### Table of effective hole mass, effective electron mass and band gap for crystals that contain arsenic

The table below lists the effective hole mass, effective electron mass and band gap I have calculated so far for 13 crystals that contain arsenic, using PBEsol in VASP. All structures were relaxed beforehand with PBE, and I kept them fixed for the calculations reported here.

| crystal | hole mass (mₑ) | electron mass (mₑ) | band gap (eV) |
|---|---|---|---|
| Ga4AsP3 (Amm2) | 0.15 | 0.08 | 1.0 |
| K2NaAlAsP (Ima2) | 2.28 | 0.17 | 1.2 |
| ScAlAs2 (R3m) | 0.45 | 0.91 | 1.3 |
| TaAg2AsO6 (R-3) | 1.84 | 0.50 | 1.3 |
| Al5GaInAs6P (Cm) | 0.20 | 0.08 | 1.1 |
| Na2TaAsO6 (R-3) | 2.17 | 0.44 | 2.3 |
| Na3AsSe4 (P-42_1c) | 0.79 | 0.48 | 0.5 |
| AlGa2As2P (P3m1) | 0.14 | 0.06 | 0.7 |
| Al4AsP3 (Amm2) | 0.30 | 0.30 | 1.2 |
| Cs2AgAsCl6 (Fm-3m) | 0.44 | 0.33 | 1.2 |
| AlGa4As5 (I-4m2) | 0.07 | 0.03 | 0.4 |
| Mg4Cu4AsP3 (P-43m) | 0.15 | 0.07 | 0.5 |
| Al5AsP4 (R3m) | 0.36 | 0.32 | 1.2 |

I see a general tendency for a larger effective electron mass to go with a larger effective hole mass. I note an exception in ScAlAs2 compared with K2NaAlAsP: its effective electron mass is larger (0.91 mₑ versus 0.17 mₑ), while its effective hole mass is smaller (0.45 mₑ versus 2.28 mₑ). I find the largest effective hole mass for K2NaAlAsP, at 2.28 mₑ, and the smallest effective hole mass for AlGa4As5, at 0.07 mₑ.